I calculated the maximum shift of a host atom and defect formation energy of 15 point defects in crystals that contain zirconium with r2SCAN in the unnamed plane-wave code, and the table below lists the results.

```
crystal     crystal structure                                                                   defect  max. shift of a host atom (Å)  defect formation energy (eV)
ZrTiSe4                  Pmmn                                             Ti vacancy, cell of 23 atoms                           0.74                           4.5
ZrHf2NbN4                Cmmm                                         C interstitial, cell of 33 atoms                           0.34                           6.5
ZrTaCu                   I4mm                                      Zr-on-Cu antisite, cell of 27 atoms                           0.25                           1.6
ScZrGa2Ge2               Amm2  Sc-on-Ge antisite (next to 4 Ga, 2 Ge, 4 Sc and 2 Zr), cell of 36 atoms                           0.20                           0.1
ZrHfTi2O8                Pmm2                        Hf-on-Ti antisite (site 2 of 2), cell of 24 atoms                           0.17                          -1.3
ZrHfTiGeO8                I-4                                             Ge vacancy, cell of 59 atoms                           0.14                          11.4
ZrHf2MoPb2               Immm                                      Pb-on-Hf antisite, cell of 36 atoms                           0.12                           1.9
ScZrTaO6               P4_2nm                                      Zr-on-Ta antisite, cell of 36 atoms                           0.11                           1.4
Zr2Rh                  I4/mcm                                      Zr-on-Rh antisite, cell of 24 atoms                           0.10                           3.9
Zr3NbO8                  Pmm2                                O vacancy (site 2 of 6), cell of 23 atoms                           0.10                           6.2
Zr2Hf2NbN5                R3m                      N vacancy (next to 3 Hf and 3 Nb), cell of 39 atoms                           0.09                           2.4
ZrN                    I4/mmm    Zr vacancy, +1.6% biaxial strain in the (001) plane, cell of 31 atoms                           0.09                           3.0
LiMg14Zr                 Amm2                               Mg vacancy (site 2 of 7), cell of 31 atoms                           0.06                           1.0
ZrH                  P4_2/mmc                                         H interstitial, cell of 33 atoms                           0.05                           0.2
Ba2ZrSnO6               Fm-3m                                      Sn-on-Zr antisite, cell of 40 atoms                           0.02                           5.9
```

The maximum shift of a host atom runs from 0.02 Å for the Sn-on-Zr antisite in Ba2ZrSnO6 up to 0.74 Å for the Ti vacancy in ZrTiSe4. I find no clear relation between the defect formation energy and the maximum shift of a host atom in this table. Mean maximum shift of a host atom: 0.35 Å over the 3 crystals that contain titanium, 0.13 Å over all others. For the record: neutral defects only, and energies relative to the pure elements for any atoms exchanged.